The following table gives 8 crystals of four elements together with their band gap, effective electron mass and effective hole mass, as obtained from LAK calculations run in VASP.

```
crystal	band gap (eV)	electron mass (mₑ)	hole mass (mₑ)
Ga2InBN4 (Pm)	1.9	0.205	0.46
BaZnPF (P4/nmm)	1.1	0.267	0.57
SrCaAsI (Pmm2)	1.1	0.318	0.93
HfSiSn2O8 (Immm)	3.0	0.338	1.66
Hf2SiGeO8 (C2/m)	2.4	0.436	1.77
Sr2CdSi2O7 (P-42_1m)	4.0	0.462	2.60
Li2GeTeO6 (R3)	2.8	0.523	2.11
ZrHfSi2O8 (Immm)	2.3	0.618	1.73
```

Averaged over the 5 crystals that contain oxygen, the band gap is 2.9 eV. For the remaining crystals the average is 1.4 eV. If you sort the table by effective hole mass, you will find that a larger effective hole mass generally means a larger band gap. Look at Hf2SiGeO8 and HfSiSn2O8 to see that the rule is not strict: Hf2SiGeO8 has a larger effective hole mass (1.77 mₑ against 1.66 mₑ), but a smaller band gap (2.4 eV against 3.0 eV).